Each row of the table is one of 9 crystals of space group P2/c that contain oxygen. The lattice parameter c and volume per atom are given for each. The calculations used r2SCAN+rVV10 and were run in the unnamed code.

| crystal | c (Å) | volume per atom (Å³) |
|---|---|---|
| YTaO4 | 5.2940 | 12.142 |
| ZnMoO4 | 4.8606 | 10.774 |
| LaTaO4 | 5.4677 | 13.663 |
| TaInO4 | 5.1545 | 11.990 |
| MnWO4 | 4.9714 | 11.299 |
| SnSiO3 | 5.3551 | 13.117 |
| MgWO4 | 4.9099 | 10.821 |
| NbNiO4 | 5.0086 | 10.177 |
| TaGaO4 | 4.9547 | 10.519 |

There is a trend here. As the volume per atom goes up, the lattice parameter c tends to go up too. Expect some exceptions. Here is a case that breaks the rule. MgWO4 has a volume per atom of 10.821 Å³, NbNiO4 one of 10.177 Å³. So the volume per atom is larger for MgWO4. Its lattice parameter c is 4.9099 Å, though, and that is smaller than 5.0086 Å for NbNiO4.